### Computed gap between filled and empty levels and maximum shift of a host atom for a set of point defects in crystals that contain sulfur

In what follows, 6 point defects in crystals that contain sulfur are compared by their gap between filled and empty levels and maximum shift of a host atom, all calculated with PBE in GPAW.

```
crystal  crystal structure                                            defect  gap between filled and empty levels (eV)  max. shift of a host atom (Å)
Ge2TeS                  Cm                 Ge interstitial, cell of 37 atoms                                      0.00                          1.500
MgCd3S4               Amm2                 Mg interstitial, cell of 33 atoms                                      0.29                          1.376
ZnHgTeS                R3m                 Te interstitial, cell of 29 atoms                                      0.21                          0.946
GeS2                     –         Ge-on-S antisite, sheet, cell of 36 atoms                                      1.27                          0.506
Ga2NiS4                  –               Ga vacancy, sheet, cell of 27 atoms                                      0.00                          0.425
NaLiS2                P3m1  S-on-Li antisite (site 2 of 4), cell of 48 atoms                                      0.00                          0.291
```

Across these crystals, the gap between filled and empty levels does not follow the maximum shift of a host atom in any evident way.